**Effective electron mass and band gap across crystals that contain magnesium**

For 7 crystals that contain magnesium, we calculated the effective electron mass and band gap with optB88-vdW in CP2K, and the results are gathered in the table below. All structures had first been relaxed with r2SCAN, and the calculations were then done on those structures.

```
crystal      structure  electron mass (mₑ)  band gap (eV)
Mg4Zn3O7          R-3m               0.342          2.072
Mg3Zn4HgS8         R3m               0.169          1.742
Mg6ZnCdS8          P-1               0.331          1.640
MgHfIn2O6        P-3m1               0.311          1.557
MgZn4Hg3S8         R3m               0.103          0.763
Mg3ZnTeSe3        Imma               0.502          0.670
Mg6Zn2Te7Se       Imm2               0.266          0.407
```

The effective electron mass does not follow the band gap in any clear way across this table. The effective electron mass ranges from 0.103 mₑ for MgZn4Hg3S8 up to 0.502 mₑ for Mg3ZnTeSe3.

We should keep in mind that these results do not show whether each crystal can be made. Some are known only from calculations.